## Density of states near the Fermi level and density for a set of crystals that contain indium

Calculations with r2SCAN+SOC in the unnamed plane-wave code gave the density of states near the Fermi level and density of 15 crystals that contain indium, which are collected in this table. The mean atomic mass was taken from the formula and was not calculated.

| crystal | structure | DOS within 0.2 eV of the Fermi level (states/eV per atom) | density (g/cm³) | mean atomic mass (u) |
|---|---|---|---|---|
| Ga3InBAs5 | R3m | 0.019 | 5.342 | 70.9 |
| Ga3InBSb5 | R3m | 0.042 | 5.617 | 94.4 |
| In2PN | R3m | 0.099 | 5.597 | 68.7 |
| NaIn | Fd-3m | 0.165 | 4.657 | 68.9 |
| Zn2InN | R-3m | 0.232 | 7.181 | 64.9 |
| Hf2InC | P6_3/mmc | 0.236 | 11.446 | 121.0 |
| InCu5 | R32 | 0.283 | 9.187 | 72.1 |
| InCu6Sn | P-6m2 | 0.290 | 9.160 | 76.9 |
| In3Au2 | P-3m1 | 0.356 | 10.647 | 147.7 |
| InAgAu2Sb | P3m1 | 0.372 | 10.961 | 147.7 |
| LuIn3 | Cu3Au type | 0.414 | 9.113 | 129.9 |
| LaInAu | P-62m | 0.435 | 9.873 | 150.2 |
| InTe | rock salt | 0.473 | 6.649 | 121.2 |
| Y2InPb5 | I4/mmm | 0.517 | 9.875 | 166.1 |
| La3InO | Pm-3m | 0.630 | 6.915 | 109.5 |

No crystal in the table had a density of states near the Fermi level above that of La3InO, which was 0.630 states/eV per atom, or below that of Ga3InBAs5, which was 0.019 states/eV per atom. In most cases, a higher mean atomic mass went with a higher density of states near the Fermi level. In3Au2 and La3InO went against this. With a mean atomic mass of 147.7 u, In3Au2 exceeded La3InO, at 109.5 u, yet the density of states near the Fermi level of In3Au2 was 0.356 states/eV per atom and thus lower than the 0.630 states/eV per atom of La3InO. The values for Ga3InBAs5 and Zn2InN did not follow the tendency either. The mean atomic mass was 70.9 u for Ga3InBAs5 and 64.9 u for Zn2InN, so it was higher for Ga3InBAs5, and yet the density of states near the Fermi level of Ga3InBAs5, at 0.019 states/eV per atom, was lower than the 0.232 states/eV per atom of Zn2InN. Although Ga3InBAs5 and InCu5 were almost equal in mean atomic mass (70.9 u and 72.1 u), their density of states near the Fermi level was not: 0.019 states/eV per atom for Ga3InBAs5 and 0.283 states/eV per atom for InCu5.